For 7 crystals that contain tellurium, formation energy, effective hole mass and band gap were calculated with PBEsol in VASP and are given in the table.

| crystal | structure | formation energy (eV/atom) | hole mass (mₑ) | band gap (eV) |
|---|---|---|---|---|
| KNaTeO3 | P3 | -1.5195 | 1.827 | 3.4 |
| Ca4TeS3 | Pm-3m | -1.9722 | 0.385 | 1.9 |
| SrCa2Te3 | C2/c | -1.6712 | 0.309 | 1.4 |
| Zn10Te3SeS6 | P1 | -0.6432 | 0.308 | 1.5 |
| Mg3Ag2Te4 | P-43m | -0.5278 | 0.204 | 0.8 |
| MgCd5Te3Se3 | P3m1 | -0.5272 | 0.179 | 0.3 |
| CdPb3Te2Se2 | P2_1/m | -0.4156 | 0.163 | 0.4 |

The largest effective hole mass was found for KNaTeO3, at 1.827 mₑ. The smallest effective hole mass was that of CdPb3Te2Se2, at 0.163 mₑ. On the whole, a larger effective hole mass went with a larger band gap in this table. Against this tendency, SrCa2Te3 had a larger effective hole mass than Zn10Te3SeS6 (0.309 mₑ and 0.308 mₑ) but a smaller band gap (1.4 eV and 1.5 eV).

As is usual for PBEsol, the band gaps here are expected to be smaller than measured.